Calculated Poisson's ratio and Debye temperature of crystals that contain tellurium

The table below gives the Poisson's ratio and Debye temperature of 11 crystals that contain tellurium, as calculated with Stillinger-Weber in LAMMPS 22 Jul 2025.

```
crystal,structure,Poisson's ratio,elastic Debye temperature (K)
Hg5Te4Se,R3m,0.35,143
CdHg3Te4,P-43m,0.34,149
Hg6TeSeS4,P3m1,0.35,177
Zn3CdHgTe5,Cm,0.33,185
Zn4HgTe5,R3m,0.33,188
Zn3CdHg2Te3Se3,P31m,0.33,195
Cd5Te3SeS,Pm,0.28,218
ZnCd5Te3Se3,Cm,0.29,224
ZnCd4Te2Se2S,Cm,0.29,235
Zn3Te2Se,I-4m2,0.32,248
Cd5TeSe3S,Pm,0.26,248
```

The 6 crystals that contain mercury have a mean Poisson's ratio of 0.34, and the others one of 0.29. The Poisson's ratio and the Debye temperature broadly run in opposite directions: the crystals with a higher Poisson's ratio mostly have a lower Debye temperature. An exception is seen with Zn3Te2Se and Cd5Te3SeS: Zn3Te2Se has the higher Poisson's ratio (0.32 against 0.28), yet its Debye temperature (248 K) is higher than that of Cd5Te3SeS (218 K).